Crystals of four elements: densities of states near the Fermi level

What follows are the calculated densities of states near the Fermi level of 16 crystals of four elements. The method was LDA, and the program was CP2K. A separate method, PBEsol, was used to relax the structures first. The mean atomic mass is not a computed result. It follows directly from each formula.

```json
[
  {"crystal": "Ti2VCN2", "structure": "Immm", "DOS within 0.2 eV of the Fermi level (states/eV per atom)": 0.449, "mean atomic mass (u)": 31.12},
  {"crystal": "TiVCN", "structure": "P4/mmm", "DOS within 0.2 eV of the Fermi level (states/eV per atom)": 0.528, "mean atomic mass (u)": 31.21},
  {"crystal": "Fe2CoCuB4", "structure": "Imm2", "DOS within 0.2 eV of the Fermi level (states/eV per atom)": 0.514, "mean atomic mass (u)": 34.68},
  {"crystal": "CdCo2SiO6", "structure": "P-3m1", "DOS within 0.2 eV of the Fermi level (states/eV per atom)": 0.526, "mean atomic mass (u)": 35.44},
  {"crystal": "ZnCr4SiC2", "structure": "P-6m2", "DOS within 0.2 eV of the Fermi level (states/eV per atom)": 0.689, "mean atomic mass (u)": 40.68},
  {"crystal": "LaYTi2O6", "structure": "P4/mmm", "DOS within 0.2 eV of the Fermi level (states/eV per atom)": 0.365, "mean atomic mass (u)": 41.95},
  {"crystal": "AlGa2SbN4", "structure": "Pm", "DOS within 0.2 eV of the Fermi level (states/eV per atom)": 0.074, "mean atomic mass (u)": 43.03},
  {"crystal": "KMnCu3S4", "structure": "P-43m", "DOS within 0.2 eV of the Fermi level (states/eV per atom)": 0.553, "mean atomic mass (u)": 45.88},
  {"crystal": "Al2SnPbO6", "structure": "Fm-3m", "DOS within 0.2 eV of the Fermi level (states/eV per atom)": 0.542, "mean atomic mass (u)": 47.59},
  {"crystal": "TiVSi2Ge2", "structure": "F222", "DOS within 0.2 eV of the Fermi level (states/eV per atom)": 0.345, "mean atomic mass (u)": 50.04},
  {"crystal": "ZnCr4SnC2", "structure": "P-6m2", "DOS within 0.2 eV of the Fermi level (states/eV per atom)": 0.878, "mean atomic mass (u)": 52.01},
  {"crystal": "Fe3CoSe2S2", "structure": "Pm", "DOS within 0.2 eV of the Fermi level (states/eV per atom)": 0.784, "mean atomic mass (u)": 56.07},
  {"crystal": "Cr4AlPbC2", "structure": "P-6m2", "DOS within 0.2 eV of the Fermi level (states/eV per atom)": 0.927, "mean atomic mass (u)": 58.27},
  {"crystal": "TiAlBi2O6", "structure": "R3", "DOS within 0.2 eV of the Fermi level (states/eV per atom)": 0.315, "mean atomic mass (u)": 58.88},
  {"crystal": "MnGaCu2Se4", "structure": "I-4", "DOS within 0.2 eV of the Fermi level (states/eV per atom)": 0.313, "mean atomic mass (u)": 70.95},
  {"crystal": "CoNiSbI", "structure": "P3m1", "DOS within 0.2 eV of the Fermi level (states/eV per atom)": 0.797, "mean atomic mass (u)": 91.57}
]
```

At the top of the density of states near the Fermi level scale sits Cr4AlPbC2, with 0.927 states/eV per atom. At the bottom sits AlGa2SbN4, with 0.074 states/eV per atom. Sorting the crystals by mean atomic mass does not sort them by density of states near the Fermi level in any recognisable way.

Computing a crystal's properties does not show that it can be made. Several of these crystals exist only on paper.